### Calculated volume per atom, density and formation energy of crystals that contain palladium

Using MACE 0.3.16, the volume per atom, density and formation energy of 8 crystals that contain palladium were calculated with MACE-MPA-0. The results are tabulated below. The mean atomic mass was obtained from the formula, not from the calculations.

\begin{tabular}{lrrrrr}
\hline
crystal & structure & mean atomic mass (u) & volume per atom (Å³) & density (g/cm³) & formation energy (eV/atom) \\
\hline
Mg2ZnPd & Heusler & 55.10 & 16.72 & 5.472 & -0.427 \\
GaNiPdAs & Pmn2\_1 & 77.44 & 15.29 & 8.409 & -0.385 \\
PdTe & NiAs type & 117.01 & 22.40 & 8.673 & -0.376 \\
Ni3Pd3Si2Ge & Pm & 69.35 & 13.21 & 8.717 & -0.540 \\
NiAuPdSn & P3m1 & 120.20 & 18.96 & 10.526 & -0.064 \\
PdPt2IrSi4 & Pm & 100.14 & 14.93 & 11.138 & -0.675 \\
Mn2PdPt & F-43m & 102.84 & 15.06 & 11.338 & -0.097 \\
PdPtW & Imm2 & 161.78 & 15.32 & 17.534 & -0.260 \\
\hline
\end{tabular}

Of the listed crystals, NiAuPdSn has the highest formation energy, at −0.064 eV/atom, and PdPt2IrSi4 the lowest, at −0.675 eV/atom. Where the formation energy is higher, the mean atomic mass is usually higher too. An exception is seen for Mg2ZnPd and PdPt2IrSi4: Mg2ZnPd has the higher formation energy of the two (−0.427 eV/atom against −0.675 eV/atom), yet its mean atomic mass is lower (55.10 u against 100.14 u).

Whether all of these crystals can be made is not shown by calculations of this kind, and some exist only on paper.